### Crystals of two elements: calculated densities of states near the Fermi level

Using Elk with revPBE, the densities of states near the Fermi level were calculated for 7 crystals of two elements, and the table below presents them side by side. Before these calculations, the crystal structures had been relaxed with a different method, namely LDA. The mean atomic mass given in the table is not a result of the calculations but follows directly from the chemical formula.

```
crystal           DOS within 0.2 eV of the Fermi level (states/eV per atom)  mean atomic mass (u)
CuO (P4_2/mmc)                                                         0.56                 39.77
WN (WC type)                                                           0.48                 98.92
WN (NiAs type)                                                         0.38                 98.92
InTe (rock salt)                                                       0.43                121.21
Si3C (P-4m2)                                                           0.14                 24.07
WN (rock salt)                                                         0.61                 98.92
WN (wurtzite)                                                          0.65                 98.92
```

- The two ends of the table in density of states near the Fermi level are WN (wurtzite), with 0.65 states/eV per atom, and Si3C, with 0.14 states/eV per atom, the former having the highest density of states near the Fermi level and the latter the lowest density of states near the Fermi level.
- Knowing the density of states near the Fermi level of a crystal in this table tells us little about its mean atomic mass, since the two are not related in any evident way.
- Averaged over the 4 crystals that contain tungsten, the density of states near the Fermi level comes to 0.53 states/eV per atom. The remaining crystals give a mean of 0.38 states/eV per atom.